This table contains 12 sheets that contain vanadium together with their ionisation energy, electron affinity and mean nearest-neighbour distance. None of the values were taken from elsewhere, since I calculated all of them with PBE in GPAW.

| crystal | ionisation energy (eV) | electron affinity (eV) | mean nearest-neighbour distance (Å) |
|---|---|---|---|
| VReSe4 | 5.158 | 4.15 | 2.491 |
| VIBrO | 5.698 | 4.95 | 2.152 |
| VTe2 | 5.103 | 4.86 | 2.705 |
| V3ReS8 | 6.012 | 5.81 | 2.356 |
| VSe2 | 5.563 | 5.30 | 2.497 |
| V2WMoO10 | 5.662 | 5.45 | 1.719 |
| VTeSe | 5.242 | 5.04 | 2.575 |
| VReMo2S8 | 5.765 | 4.42 | 2.377 |
| VBiBr6 | 5.824 | 5.73 | 2.604 |
| V2Sn3O8 | 5.648 | 3.49 | 1.823 |
| VS2 | 5.945 | 5.89 | 2.370 |
| VSeS | 5.726 | 5.56 | 2.392 |

Crystals with a higher ionisation energy mostly have a larger electron affinity as well, though this is a tendency and not a strict rule. An example that breaks the pattern is VReMo2S8 compared with VSe2. Its ionisation energy (5.765 eV) is higher than that of VSe2 (5.563 eV), and still its electron affinity (4.42 eV) is smaller than the 5.30 eV of VSe2. Although the ionisation energy of V2WMoO10 (5.662 eV) hardly differs from that of V2Sn3O8 (5.648 eV), the electron affinity is 5.45 eV in one case and 3.49 eV in the other. The ionisation energy ranges from 5.103 eV for VTe2 to 6.012 eV for V3ReS8.